## Data set: mean nearest-neighbour distance, density and band gap of crystals that contain fluorine

The table below gives calculated mean nearest-neighbour distance, density and band gap for 10 crystals that contain fluorine, obtained with PBE+D3 as implemented in CP2K. Unlike the other columns, the mean atomic mass comes straight from the composition and involves no calculation of the crystal.

| crystal | structure | mean nearest-neighbour distance (Å) | mean atomic mass (u) | density (g/cm³) | band gap (eV) |
|---|---|---|---|---|---|
| CdHgBiF | P-6m2 | 2.7941 | 135.2 | 7.60 | 0.00 |
| CdHgAsF | P-6m2 | 2.5762 | 101.7 | 7.15 | 0.00 |
| CdHgPF | P-6m2 | 2.4926 | 90.7 | 6.91 | 0.00 |
| CdHgSbF | P-6m2 | 2.7201 | 113.4 | 6.88 | 0.00 |
| LuF3 | P-3m1 | 2.2252 | 58.0 | 6.79 | 6.86 |
| CdF2 | fluorite | 2.3684 | 50.1 | 6.11 | 2.92 |
| CsCdF3 | cubic perovskite | 2.4663 | 60.5 | 5.31 | 3.24 |
| SrCdI2F2 | R-3m | 2.7540 | 82.0 | 4.99 | 2.45 |
| Cs2ClF | R-3m | 3.2267 | 80.1 | 3.69 | 4.83 |
| RbNa3F4 | Imma | 2.4399 | 28.8 | 2.89 | 4.94 |

Crystals with a larger mean nearest-neighbour distance generally also have a higher mean atomic mass, although the pattern is not without exceptions. The trend does not hold for Cs2ClF and CdHgAsF. Although Cs2ClF has the larger mean nearest-neighbour distance of the two (3.2267 Å versus 2.5762 Å), its mean atomic mass of 80.1 u is lower than that of CdHgAsF (101.7 u).

RbNa3F4 is a further exception: its mean nearest-neighbour distance of 2.4399 Å is larger than the 2.2252 Å of LuF3, yet its mean atomic mass of 28.8 u is lower than that of LuF3 (58.0 u). Cs2ClF has the largest mean nearest-neighbour distance of all entries, at 3.2267 Å. At the other end is LuF3, with 2.2252 Å.